**Crystals of space group R-3m that contain germanium: maximum zone-centre phonon frequency without LO shift, elastic constant C13 and elastic constant C12**

Listed below are 9 crystals of space group R-3m that contain germanium with their maximum zone-centre phonon frequency without LO shift, elastic constant C13 and elastic constant C12. The values were calculated in the unnamed code at the PBE level.

```
crystal	max. phonon at Γ, no LO shift (cm⁻¹)	C13 (GPa)	C12 (GPa)
Ge2SeS	191	38.63	25.5
Cs4TiGeCl12	340	5.30	5.8
Hf3Ge3N8	757	108.22	108.3
HfGeN2	551	79.73	77.2
Ge2B13	929	29.24	116.9
ZrGeN2	525	76.89	78.1
SiGe	469	29.63	38.5
Zr3Ge3N8	741	111.14	112.5
GeSnN2	440	85.30	97.0
```

The elastic constant C12 tended to follow the maximum zone-centre phonon frequency without LO shift. Crystals whose maximum zone-centre phonon frequency without LO shift was higher generally showed a higher elastic constant C12. One counterexample was HfGeN2, whose maximum zone-centre phonon frequency without LO shift of 551 cm⁻¹ was higher than that of GeSnN2, at 440 cm⁻¹. Its elastic constant C12, 77.2 GPa, was nevertheless lower than the 97.0 GPa found for GeSnN2.